In the following table you will find 7 crystals of space group I4/mmm together with their density of states near the Fermi level, Poisson's ratio and Young's modulus. All of these numbers were calculated with PBEsol in VASP.

```json
[
  {"crystal": "Rb", "DOS within 0.2 eV of the Fermi level (states/eV per atom)": 0.9, "Poisson's ratio": 0.3547, "Young's modulus (GPa)": 2.6},
  {"crystal": "KO2", "DOS within 0.2 eV of the Fermi level (states/eV per atom)": 1.6, "Poisson's ratio": 0.3465, "Young's modulus (GPa)": 27.0},
  {"crystal": "CaRu2Ge2", "DOS within 0.2 eV of the Fermi level (states/eV per atom)": 0.5, "Poisson's ratio": 0.3058, "Young's modulus (GPa)": 136.0},
  {"crystal": "YRu2Si2", "DOS within 0.2 eV of the Fermi level (states/eV per atom)": 0.5, "Poisson's ratio": 0.2834, "Young's modulus (GPa)": 213.1},
  {"crystal": "TiNb2CN2", "DOS within 0.2 eV of the Fermi level (states/eV per atom)": 0.4, "Poisson's ratio": 0.2609, "Young's modulus (GPa)": 423.2},
  {"crystal": "Zr2TiC3", "DOS within 0.2 eV of the Fermi level (states/eV per atom)": 0.1, "Poisson's ratio": 0.2115, "Young's modulus (GPa)": 413.1},
  {"crystal": "SrCo2Si2", "DOS within 0.2 eV of the Fermi level (states/eV per atom)": 0.5, "Poisson's ratio": 0.1928, "Young's modulus (GPa)": 163.4}
]
```

As a tendency, the Young's modulus falls as the Poisson's ratio rises in this table. TiNb2CN2 and SrCo2Si2 go against this: with 0.2609 against 0.1928, TiNb2CN2 has the higher Poisson's ratio, while its Young's modulus (423.2 GPa) is higher than that of SrCo2Si2 (163.4 GPa). The highest Poisson's ratio in the table belongs to Rb, at 0.3547, and the lowest to SrCo2Si2, at 0.1928.